I ran PW91 calculations in GPAW for 18 crystals that contain magnesium. The table gives their band gaps. The geometries come from an earlier relaxation with PBE. That is not the method behind the values here. The mean atomic mass was not calculated. It is read off from the formula of each crystal.

```
crystal,structure,mean atomic mass (u),band gap (eV)
LiMgVO4,Cmcm,20.9,3.3
MgZnO2,Pmc2_1,30.4,2.1
MgGeO2,P2_1/m,32.2,2.3
Mg2GeSnN4,Pc,37.0,1.7
Mg2GeSnO4,Pm,38.0,1.8
MgZn4SnO6,P3m1,41.7,0.1
Mg2Zn2SeS3,Amm2,44.3,2.1
MgCdSn2O6,R3,47.0,1.6
Mg2TeS,Cm,52.1,1.8
Mg2Zn2TeSeS2,P1,56.3,1.4
MgNi2AgGe2,Pmn2_1,65.8,0.0
MgZrOs2C4,P4mm,68.0,0.0
Ba2MgBr6,P-3m1,86.5,2.7
Mg2ZnCdAgAu,P3m1,88.5,0.0
MgNiBi,half-Heusler,97.3,0.0
CaMg2Bi2,P-3m1,101.3,0.5
YMgCdAu,F-43m,105.6,0.0
MgIr3N,Pm-3m,123.0,0.0
```

Crystals with a larger band gap mostly have a lower mean atomic mass. It is a tendency, not a strict rule. Ba2MgBr6 and MgZn4SnO6 go against this. Ba2MgBr6 has the larger band gap, 2.7 eV against 0.1 eV. Yet its mean atomic mass is higher, 86.5 u against 41.7 u. Another exception is CaMg2Bi2 compared with MgNi2AgGe2. CaMg2Bi2 has the larger band gap, at 0.5 eV against 0.0 eV. Its mean atomic mass is nonetheless higher, at 101.3 u against 65.8 u for MgNi2AgGe2. For the 6 crystals that contain oxygen, I get a mean band gap of 1.9 eV. The remaining ones give 0.8 eV.